Poisson's ratio, Young's modulus, transverse speed of sound and density of crystals of two elements

PET-OMat-S calculations in UPET give the Poisson's ratio, Young's modulus, transverse speed of sound and density of the 9 crystals of two elements listed here.

| crystal | structure | Poisson's ratio | Young's modulus (GPa) | transverse speed of sound (km/s) | density (g/cm³) |
|---|---|---|---|---|---|
| Ga4Au | Ccce | 0.3947 | 37 | 1.27 | 8.200 |
| CoCu2 | CdI2 type | 0.3250 | 164 | 2.63 | 8.981 |
| Co6Ag | P-3m1 | 0.3199 | 180 | 2.72 | 9.190 |
| Co3Rh | R-3m | 0.2649 | 263 | 3.27 | 9.754 |
| NbP | I4_1md | 0.2521 | 268 | 4.10 | 6.367 |
| SiGe | P-6m2 | 0.2131 | 125 | 3.68 | 3.801 |
| SiO2 | P4_2/mnm | 0.2083 | 466 | 6.83 | 4.131 |
| Si3Ge5 | P-43m | 0.2042 | 122 | 3.50 | 4.147 |
| SiC4 | R-3m | 0.1473 | 591 | 8.83 | 3.306 |

- At 591 GPa, the Young's modulus of SiC4 is the highest in the table. At 37 GPa, that of Ga4Au is the lowest.
- The Young's modulus mostly rises with the transverse speed of sound: a higher transverse speed of sound tends to mean a higher Young's modulus.
- One exception is SiGe. Its transverse speed of sound is higher than that of Co6Ag, 3.68 km/s against 2.72 km/s, but its Young's modulus is lower, 125 GPa against 180 GPa.